## Substitution energy and maximum gap near the Fermi level for a set of point defects in crystals that contain oxygen

The data set covers 11 point defects in crystals that contain oxygen. For each of them the table gives the substitution energy and maximum gap near the Fermi level, calculated with r2SCAN in the unnamed plane-wave code.

| crystal | crystal structure | defect | substitution energy (eV) | max. gap near the Fermi level (eV) |
|---|---|---|---|---|
| LaAlO3 | Imma | Sn-doped, cell of 40 atoms | 7.6 | 4.22 |
| SiGeO4 | Cmmm | Al-doped, cell of 48 atoms | 0.9 | 4.06 |
| SnO2 | Pbcn | Ga-doped, cell of 24 atoms | 1.9 | 1.61 |
| SiO2 | P4_12_12 | Se-doped, cell of 24 atoms | 8.6 | 4.22 |
| Y3TaO7 | Cmcm | La-doped, cell of 44 atoms | -0.1 | 4.11 |
| BaTiO3 | P4mm | Sr-doped, cell of 40 atoms | -0.2 | 2.24 |
| NiO | R-3m | Mn-doped, cell of 28 atoms | -1.5 | 1.55 |
| PbTiO3 | P4mm | C-doped, cell of 30 atoms | 8.0 | 0.78 |
| MgZn2O3 | I-4m2 | Y-doped, −2.4% biaxial strain in the (001) plane, cell of 30 atoms | -0.2 | 1.87 |
| GeO2 | Pbcn | Nb-doped, cell of 24 atoms | -1.9 | 2.99 |
| MgZn3Cd2O6 | Cm | Sn-doped, cell of 36 atoms | 0.2 | 0.61 |

Across this table, the maximum gap near the Fermi level shows no clear dependence on the substitution energy.